### Crystals that contain arsenic: maximum zone-centre phonon frequency without LO shift, transverse speed of sound, mean nearest-neighbour distance and elastic constant C44

This entry lists 7 crystals that contain arsenic together with their maximum zone-centre phonon frequency without LO shift, transverse speed of sound, mean nearest-neighbour distance and elastic constant C44, which I obtained from MACE-MPA-0 calculations in MACE.

```json
[
  {"crystal": "ZnIrAs2", "structure": "R3m", "max. phonon at Γ, no LO shift (cm⁻¹)": 232, "transverse speed of sound (km/s)": 1.0, "mean nearest-neighbour distance (Å)": 2.398, "C44 (GPa)": 7.3},
  {"crystal": "VMoAs2", "structure": "P-3m1", "max. phonon at Γ, no LO shift (cm⁻¹)": 273, "transverse speed of sound (km/s)": 3.8, "mean nearest-neighbour distance (Å)": 2.504, "C44 (GPa)": 173.2},
  {"crystal": "Mo6SiAs", "structure": "Pm-3", "max. phonon at Γ, no LO shift (cm⁻¹)": 287, "transverse speed of sound (km/s)": 2.8, "mean nearest-neighbour distance (Å)": 2.532, "C44 (GPa)": 60.1},
  {"crystal": "In7As6P", "structure": "R3m", "max. phonon at Γ, no LO shift (cm⁻¹)": 301, "transverse speed of sound (km/s)": 2.0, "mean nearest-neighbour distance (Å)": 2.658, "C44 (GPa)": 18.6},
  {"crystal": "AlIn2AsP2", "structure": "P3m1", "max. phonon at Γ, no LO shift (cm⁻¹)": 411, "transverse speed of sound (km/s)": 2.6, "mean nearest-neighbour distance (Å)": 2.495, "C44 (GPa)": 23.8},
  {"crystal": "Al4In3As3P4", "structure": "R3m", "max. phonon at Γ, no LO shift (cm⁻¹)": 416, "transverse speed of sound (km/s)": 2.8, "mean nearest-neighbour distance (Å)": 2.470, "C44 (GPa)": 26.7},
  {"crystal": "Sn2As2O7", "structure": "Fd-3m", "max. phonon at Γ, no LO shift (cm⁻¹)": 732, "transverse speed of sound (km/s)": 3.5, "mean nearest-neighbour distance (Å)": 2.114, "C44 (GPa)": 56.6}
]
```

I see the elastic constant C44 and the transverse speed of sound rising together in most cases: a crystal with a higher elastic constant C44 usually has a higher transverse speed of sound. Mo6SiAs does not fit this: its elastic constant C44 is higher than that of Sn2As2O7 (60.1 GPa against 56.6 GPa), yet its transverse speed of sound is lower (2.8 km/s against 3.5 km/s). I get a mean elastic constant C44 of 23.0 GPa for the 3 crystals that contain indium and 74.3 GPa for the remaining ones. Of all entries, VMoAs2 comes out with the highest elastic constant C44 (173.2 GPa), while ZnIrAs2 has the lowest (7.3 GPa).